Results for point defects in crystals that contain silicon: maximum shift of a host atom and defect formation energy

I have now computed maximum shift of a host atom and defect formation energy for 14 point defects in crystals that contain silicon with r2SCAN, running GPAW 26.7.0, and the results are collected in the following table.

| crystal | crystal structure | defect | max. shift of a host atom (Å) | defect formation energy (eV) |
|---|---|---|---|---|
| Si5PbC6 | Pm | C vacancy (site 1 of 6), cell of 23 atoms | 0.6 | 2.153 |
| Si4GeC | P3m1 | Si vacancy (site 4 of 4), cell of 23 atoms | 0.2 | 1.764 |
| SiC | P3m1 | F interstitial, cell of 41 atoms | 0.1 | 2.228 |
| Si5Ge | Imm2 | Ge vacancy, cell of 29 atoms | 0.5 | 3.992 |
| SiGeSn2O8 | I-4 | O vacancy (next to 1 Ge), cell of 23 atoms | 0.3 | 3.741 |
| Si2Ge3C | P3m1 | C-on-Si antisite (site 1 of 2), cell of 24 atoms | 0.3 | 1.210 |
| SiGe2 | C2/m | Ge vacancy (site 2 of 4), cell of 23 atoms | 0.3 | 2.862 |
| Li2Si | R-3m | Si vacancy, cell of 23 atoms | 0.6 | 1.184 |
| SiGe | zinc blende | Si-on-Ge antisite, cell of 54 atoms | 0.0 | -0.112 |
| SiGe3 | P-6m2 | Ge vacancy (site 2 of 3), cell of 31 atoms | 0.4 | 2.581 |
| Si | Cmcm | Si vacancy (site 1 of 3), cell of 35 atoms | 0.3 | 3.808 |
| V3Si | Pm-3n | V vacancy, cell of 31 atoms | 0.2 | 1.560 |
| SrSi2 | P4_132 | Si vacancy, cell of 23 atoms | 0.4 | 0.470 |
| Si3Ge5 | P3m1 | Ge vacancy (site 5 of 5), cell of 31 atoms | 0.3 | 3.435 |

The values of maximum shift of a host atom do not follow the defect formation energy in any obvious way. Of the crystals in the table, the Ge vacancy in Si5Ge has the highest defect formation energy (3.992 eV) and the Si-on-Ge antisite in SiGe the lowest defect formation energy (-0.112 eV).

All defects I consider are neutral. Their energies refer to atoms exchanged with the pure elements.